## Computed values of density and Fermi velocity for crystals that contain gold

For 12 crystals that contain gold, the density and Fermi velocity were calculated with r2SCAN+rVV10, using VASP, and the results are collected in the following table.

| crystal | density (g/cm³) | mean Fermi velocity (×10⁵ m/s) |
|---|---|---|
| Li2AuPd (Heusler) | 9.824 | 11.082 |
| InAuSn (half-Heusler) | 9.940 | 11.325 |
| LaAu (CsCl type) | 10.558 | 6.116 |
| Zn2AgAu (Heusler) | 11.783 | 14.921 |
| Cd2AgAu (Heusler) | 11.866 | 15.080 |
| InAuPdBi (F-43m) | 12.333 | 5.321 |
| AlCuAu2 (I-4m2) | 13.397 | 9.802 |
| CdAu (CsCl type) | 13.757 | 15.807 |
| ZrAu2 (I4/mmm) | 14.464 | 2.599 |
| Hf2Au (I4/mmm) | 15.318 | 5.553 |
| InAu3 (Cu3Au type) | 16.091 | 12.546 |
| NbAu3 (P4/mmm) | 16.410 | 6.398 |

For the crystals listed here, the density cannot be predicted from the Fermi velocity in any clear way. The density ranges from 9.824 g/cm³ for Li2AuPd to 16.410 g/cm³ for NbAu3.